## Comparing density of states near the Fermi level and work function among films that contain carbon

The table below lists the calculated density of states near the Fermi level and work function of 17 films that contain carbon, obtained with r2SCAN in VASP 6.6.1. The geometries were taken from an earlier relaxation carried out with PBEsol.

```
crystal           crystal structure    film  DOS within 0.2 eV of the Fermi level (states/eV per atom)  work function (eV)
HfTiNb2C4(010)                 C2/m   4.7 Å                                                       0.50                3.80
TaW2C3(11-20)                 P-6m2   4.4 Å                                                       0.65                4.38
Y2MgC2(11-20)                 P-6m2   5.6 Å                                                       0.50                3.22
Ti2CN(110)                   P4/mmm   8.5 Å                                                       0.25                3.43
Ti4CN3(110)                  P4/mmm  10.6 Å                                                       0.42                3.04
Nb2C(10-10)               CdI2 type  10.8 Å                                                       0.57                3.23
Ti2V2CN(100)                   C2/m  10.2 Å                                                       0.58                3.72
Zr2Ti2CN3(11-20)                R3m   6.3 Å                                                       0.39                3.02
MoCS(010)                    Cmc2_1  20.2 Å                                                       0.40                4.83
W2C(001)                       Pbcn  10.4 Å                                                       0.58                3.96
Ta5NbC6(100)                   C2/m   9.4 Å                                                       0.34                3.96
Ta2Nb2CN3(010)                 C2/m   4.5 Å                                                       0.57                4.16
Ta2NbC3(100)                   C2/m   6.7 Å                                                       0.31                3.43
HfTi2CN2(110)                I4/mmm   4.4 Å                                                       0.45                2.59
Zr2VCN2(010)                   Imm2   4.5 Å                                                       0.55                2.53
Zr2CO(110)                   P4/mmm   6.9 Å                                                       0.36                2.55
TaNb2C3(001)                 I4/mmm  20.0 Å                                                       0.30                3.52
```

The density of states near the Fermi level spans from 0.25 states/eV per atom for Ti2CN(110) up to 0.65 states/eV per atom for TaW2C3(11-20). Within this table, the density of states near the Fermi level and the work function show no clear relation to each other.